This table collects calculated maximum gap near the Fermi level, outward shift of the neighbours and maximum shift of a host atom for 7 point defects in crystals that contain arsenic, obtained with PBE in GPAW 26.7.0.

| crystal | crystal structure | defect | max. gap near the Fermi level (eV) | mean outward shift of neighbours (Å) | max. shift of a host atom (Å) |
|---|---|---|---|---|---|
| Al2AsP | R3m | P vacancy, cell of 27 atoms | 0.945 | -0.172 | 0.561 |
| GaAlAs2 | Pmc2_1 | Al-on-Ga antisite, cell of 32 atoms | 0.929 | -0.013 | 0.017 |
| In2AsP | R3m | As vacancy, cell of 27 atoms | 0.741 | -0.223 | 0.466 |
| AlInAsP | R3m | P-on-In antisite, cell of 28 atoms | 0.442 | -0.058 | 0.196 |
| In3AsP2 | I-4m2 | As-on-In antisite (next to 4 P), cell of 30 atoms | 0.428 | -0.029 | 0.029 |
| Be2SiGeAs4 | I-4 | Ge-on-Be antisite (site 1 of 2), cell of 32 atoms | 0.310 | 0.228 | 0.229 |
| Ga2BAs3 | Imm2 | As vacancy (next to 1 B), cell of 29 atoms | 0.274 | 0.435 | 0.589 |

The maximum gap near the Fermi level and the maximum shift of a host atom appear unrelated across these crystals. The maximum shift of a host atom ranges from 0.017 Å for the Al-on-Ga antisite in GaAlAs2 to 0.589 Å for the As vacancy in Ga2BAs3.